Computed effective electron mass and formation energy of crystals that contain lithium

The data set covers 12 crystals that contain lithium. For each crystal it gives effective electron mass and formation energy, calculated with r2SCAN+rVV10 using VASP.

| crystal | structure | electron mass (mₑ) | formation energy (eV/atom) |
|---|---|---|---|
| LiCdAs | half-Heusler | 0.04 | −0.569 |
| LiZnAs | half-Heusler | 0.09 | −0.613 |
| LiInTe2 | P3m1 | 0.36 | −0.648 |
| LiYRhSb | F-43m | 0.38 | −0.929 |
| LiScRhSb | F-43m | 0.48 | −0.943 |
| Li2ZnSnS4 | Pc | 0.42 | −1.098 |
| LiInS2 | R-3m | 0.46 | −1.155 |
| LiAgCl2 | R-3m | 0.41 | −1.364 |
| Li2SbPO6 | R-3 | 0.61 | −2.019 |
| Li2VSbO6 | R-3 | 1.36 | −2.184 |
| LiYS2 | R-3m | 0.46 | −2.193 |
| NaLiTa2O6 | Amm2 | 0.48 | −2.909 |

Where the formation energy is higher, the effective electron mass is usually smaller. Compare LiScRhSb with LiAgCl2. The formation energy of LiScRhSb, −0.943 eV/atom, is higher than the −1.364 eV/atom of LiAgCl2. The effective electron mass of LiScRhSb, 0.48 mₑ, is larger than the 0.41 mₑ of LiAgCl2. This goes against the tendency. Compare Li2VSbO6 with LiYS2. Their formation energies nearly match, at −2.184 eV/atom and −2.193 eV/atom. Their effective electron masses do not, at 1.36 mₑ and 0.46 mₑ.

Not every crystal listed here is known to be synthesizable. Some are hypothetical.